### The change in volume per atom and distance to the site's neighbours of sodium-doped crystals

For 6 sodium-doped crystals, the change in volume per atom and distance to the site's neighbours were calculated with PBEsol, using the unnamed plane-wave code. The results are collected in the table that follows.

```
crystal      crystal structure                      defect  change in volume (%)  mean distance to neighbours (Å)
Ba3SrRu4O12                 Pm  Na-doped, cell of 40 atoms                  −1.5                           2.7912
ZrHfV4                   F-43m  Na-doped, cell of 24 atoms                   2.9                           3.1882
Cu2O                     Pn-3m  Na-doped, cell of 24 atoms                   2.6                           2.1115
BaMoO4                  I4_1/a  Na-doped, cell of 24 atoms                  −2.7                           2.6873
CoSi2                 fluorite  Na-doped, cell of 24 atoms                   2.8                           2.4420
GaAs               zinc blende  Na-doped, cell of 32 atoms                   1.9                           2.6776
```

- The change in volume per atom ranges from −2.7 % for Na-doped BaMoO4 to 2.9 % for Na-doped ZrHfV4.
- In this table, the change in volume per atom and the distance to the site's neighbours show no clear relation to each other.
- Averaged over the 3 crystals that contain oxygen, the change in volume per atom is −0.5 %. For the remainder, the average is 2.5 %.